**Crystals of space group P-4m2: maximum zone-centre phonon frequency without LO shift and longitudinal speed of sound**

For 13 crystals of space group P-4m2, the maximum zone-centre phonon frequency without LO shift and longitudinal speed of sound were computed at the SevenNet-0 level with SevenNet. The results are collected in the table.

| crystal | max. phonon at Γ, no LO shift (cm⁻¹) | longitudinal speed of sound (km/s) |
|---|---|---|
| InBN2 | 802.0 | 6.346 |
| WSiC2 | 685.4 | 5.920 |
| Si7C | 584.6 | 7.844 |
| ZrNbO4 | 534.6 | 5.748 |
| Si7Sn | 420.2 | 6.532 |
| Al2Ga4Sb3P3 | 362.0 | 4.394 |
| Al2SbAs | 315.7 | 4.663 |
| Al2RuMo5 | 295.7 | 6.297 |
| MnFeCo3Ni3 | 275.7 | 4.645 |
| Fe3Co2Ni7 | 272.6 | 5.137 |
| TaCo3Rh3W | 198.7 | 4.700 |
| CuSbTe2 | 158.9 | 2.926 |
| Gd2AuSb4 | 151.7 | 3.085 |

The longitudinal speed of sound ranges from 2.926 km/s for CuSbTe2 to 7.844 km/s for Si7C. Crystals with a higher longitudinal speed of sound tend to have a higher maximum zone-centre phonon frequency without LO shift as well. This tendency is not followed by Fe3Co2Ni7 and Al2Ga4Sb3P3. Although Fe3Co2Ni7 has the higher longitudinal speed of sound (5.137 km/s against 4.394 km/s), its maximum zone-centre phonon frequency without LO shift is lower (272.6 cm⁻¹ against 362.0 cm⁻¹). A further exception is given by Si7Sn and WSiC2. The longitudinal speed of sound of Si7Sn (6.532 km/s) is higher than that of WSiC2 (5.920 km/s), yet the maximum zone-centre phonon frequency without LO shift of Si7Sn (420.2 cm⁻¹) is lower than that of WSiC2 (685.4 cm⁻¹). The longitudinal speed of sound of InBN2 (6.346 km/s) is nearly the same as that of Al2RuMo5 (6.297 km/s), but the maximum zone-centre phonon frequency without LO shift differs clearly: 802.0 cm⁻¹ against 295.7 cm⁻¹.